### Mean nearest-neighbour distance and formation energy of crystals of space group P6_3/mmc

The table lists the mean nearest-neighbour distance and formation energy of 8 crystals of space group P6_3/mmc. All values were calculated with PBEsol in the unnamed plane-wave code.

| crystal | mean nearest-neighbour distance (Å) | formation energy (eV/atom) |
|---|---|---|
| Ac3Ge | 3.42 | -0.2065 |
| MgSc2N | 2.45 | -1.0465 |
| LiGePb | 2.94 | -0.0548 |
| ScTaN2 | 2.19 | -1.8382 |
| LaCuSn | 2.85 | -0.6017 |
| Mg2Ag | 2.82 | 0.1690 |
| Ni2Si | 2.31 | -0.5775 |
| NbPbS2 | 2.57 | -0.9919 |

The formation energy is highest for Mg2Ag, at 0.1690 eV/atom, and lowest for ScTaN2, at -1.8382 eV/atom. A trend links the two properties. When the formation energy is higher, the mean nearest-neighbour distance is usually larger as well. An exception is Mg2Ag. Its formation energy of 0.1690 eV/atom is higher than the -0.2065 eV/atom of Ac3Ge. Its mean nearest-neighbour distance of 2.82 Å is smaller than the 3.42 Å of Ac3Ge.